Density of states near the Fermi level and formation energy of selected crystals that contain iridium

The following table summarizes calculated density of states near the Fermi level and formation energy for 10 crystals that contain iridium. The calculations employed AM05 as implemented in VASP 6.6.1. The mean atomic mass requires no calculation and is obtained from the chemical formula.

| crystal | mean atomic mass (u) | DOS within 0.2 eV of the Fermi level (states/eV per atom) | formation energy (eV/atom) |
|---|---|---|---|
| Al2Ir (P-62m) | 82 | 0.243 | -0.74 |
| AlCuIr (P3m1) | 94 | 0.437 | -0.20 |
| IrRuSiGe (P4mm) | 99 | 0.474 | -0.40 |
| Ti3Ir3Si2Ge (P-62m) | 94 | 0.679 | -0.91 |
| TiIrRuGe (P4mm) | 103 | 0.765 | -0.51 |
| VIrRuGe (P4mm) | 104 | 0.840 | -0.27 |
| NiIrGe (P4/nmm) | 108 | 0.897 | -0.20 |
| FeIr2Sn3 (Cmmm) | 133 | 0.909 | -0.14 |
| RhIrW6 (Pm-3) | 175 | 0.987 | 0.00 |
| TaNbIrRu5 (Pmm2) | 121 | 1.024 | -0.25 |

The formation energy ranges from -0.91 eV/atom for Ti3Ir3Si2Ge to 0.00 eV/atom for RhIrW6. The formation energy generally follows the mean atomic mass, being higher in crystals whose mean atomic mass is higher. This tendency is not without exceptions. Although TiIrRuGe has the higher mean atomic mass (103 u against 94 u for AlCuIr), its formation energy of -0.51 eV/atom is lower than that of AlCuIr, -0.20 eV/atom.